**Calculated change in volume per atom and density of states near the Fermi level of point defects in crystals that contain arsenic**

For 9 point defects in crystals that contain arsenic we computed the change in volume per atom and density of states near the Fermi level at the LDA level in GPAW. The results are given in the following table.

| crystal | crystal structure | defect | change in volume (%) | DOS within 0.4 eV of the Fermi level (states/eV per atom) |
|---|---|---|---|---|
| Hf2Ru2AsP | P-6 | Pb-doped, cell of 36 atoms | 1.74 | 0.49 |
| Rh2As | antifluorite | 25% Sb | 4.02 | 0.40 |
| NiAs2 | Pnnm | 25% Mn | -1.69 | 0.35 |
| Al5InAs6 | P-3m1 | 20% Pb | 7.32 | 0.34 |
| TaNbAsP | Imm2 | 20% Ti | -0.39 | 0.29 |
| Zr2As3P | Pm | 25% Hf | -0.42 | 0.19 |
| GaInSbAs | P3m1 | S-doped, cell of 36 atoms | 0.38 | 0.17 |
| Al3B5As8 | Cm | 10% Si | 2.52 | 0.13 |
| BeGeAs2 | R3m | Se-doped, cell of 28 atoms | 0.76 | 0.12 |

For the density of states near the Fermi level, the range runs from 0.12 states/eV per atom for Se-doped BeGeAs2 up to 0.49 states/eV per atom for Pb-doped Hf2Ru2AsP. For this set of crystals, knowing the density of states near the Fermi level tells us little about the change in volume per atom.